**A look at minimum direct gap and lattice parameter a in crystals with the Heusler structure**

Calculations with r2SCAN+D3(BJ), run in GPAW, supplied the minimum direct gap and lattice parameter a of the 7 crystals with the Heusler structure collected in the table below. Unlike the other columns, the mean atomic mass needs no calculation of this kind, since it comes straight from the formula.

| crystal | mean atomic mass (u) | minimum direct gap (eV) | a (Å) |
|---|---|---|---|
| Sr2AuAs | 111.8 | 1.14 | 7.561 |
| NaLi2Sb | 39.7 | 2.61 | 6.733 |
| Ba2AuAs | 136.6 | 1.06 | 7.956 |
| Ca2AuAs | 88.0 | 0.54 | 7.177 |
| Li2TlSb | 85.0 | 0.44 | 6.967 |
| NaLi2As | 27.9 | 2.51 | 6.330 |
| KLi2Sb | 43.7 | 2.16 | 7.110 |

- As a rule, crystals with a larger lattice parameter a here also have a higher mean atomic mass, though the pattern is not without exceptions.
- The trend does not always hold. KLi2Sb has a larger lattice parameter a than Li2TlSb (7.110 Å against 6.967 Å), yet its mean atomic mass is lower: 43.7 u compared with 85.0 u.
- Taken as a group, the 3 crystals that contain gold reach an average lattice parameter a of 7.565 Å, whereas the rest average 6.785 Å.
- Going down the group for one element while the rest stays fixed pushes the lattice parameter a upwards without interruption: Ca2AuAs 7.177 Å, Sr2AuAs 7.561 Å, Ba2AuAs 7.956 Å.